**Density and mean nearest-neighbour distance for a set of crystals of space group C2/m that contain platinum**

The density and mean nearest-neighbour distance listed here for 13 crystals of space group C2/m that contain platinum are calculated values (MACE-MPA-0, MACE 0.3.16). The mean atomic mass is not a calculated result but follows from the formula.

| crystal | density (g/cm³) | mean atomic mass (u) | mean nearest-neighbour distance (Å) |
|---|---|---|---|
| PdPt4 | 18.9 | 177 | 2.78 |
| VCrPt4 | 16.6 | 147 | 2.70 |
| ZnNi2Pt3 | 15.5 | 128 | 2.63 |
| Fe3NiAg2Pt6 | 15.1 | 134 | 2.68 |
| Co2NiPdPt2 | 13.9 | 112 | 2.64 |
| Fe2CoNi3Pt2 | 12.1 | 92 | 2.60 |
| Mn3Fe2CoPt2 | 11.4 | 91 | 2.64 |
| Ni6Pt | 11.1 | 78 | 2.49 |
| Fe3Ni8Pt | 9.9 | 69 | 2.51 |
| Fe4NiPtB6 | 8.9 | 45 | 1.96 |
| HfPtSn2Se8 | 6.4 | 104 | 2.61 |
| TiPtSn2Se8 | 5.9 | 93 | 2.58 |
| ZrPtSn2Se8 | 5.9 | 96 | 2.62 |

- Although Fe2CoNi3Pt2 and TiPtSn2Se8 almost match in mean nearest-neighbour distance, at 2.60 Å and 2.58 Å, their densities differ clearly, at 12.1 g/cm³ and 5.9 g/cm³.
- A larger mean nearest-neighbour distance generally goes with a higher density here, though not in every case.
- The tendency fails for ZrPtSn2Se8 compared with Ni6Pt. Its mean nearest-neighbour distance is larger (2.62 Å against 2.49 Å), but its density is lower (5.9 g/cm³ against 11.1 g/cm³).
- Averaged over the 3 crystals that contain selenium, the density is 6.1 g/cm³, against 13.3 g/cm³ for the rest.

Whether each of these crystals can actually be made is not settled by such calculations, and some are purely hypothetical.